## Computed formation energy and Poisson's ratio across crystals that contain oxygen

Below are 9 crystals that contain oxygen with their formation energy and Poisson's ratio, as calculated using the unnamed plane-wave code with r2SCAN.

```
crystal     structure  formation energy (eV/atom)  Poisson's ratio
ScGaIn2O6       P-6m2                       -2.36           0.3265
La2MnCdO6         R-3                       -2.78           0.3724
MgTa2O6          Amm2                       -2.90           0.3679
MgZn2CdO4        Amm2                       -1.77           0.3876
NbO2           rutile                       -2.74           0.3234
Ba2GaOsO6       Fm-3m                       -2.25           0.2786
LaGa2Ag3O6       C2/m                       -1.65           0.3634
IrRu3O8          Immm                       -1.14           0.3343
Nb3GeO8        P4/mmm                       -2.31           0.3172
```

Sorting by Poisson's ratio does not bring the formation energies into any recognisable pattern.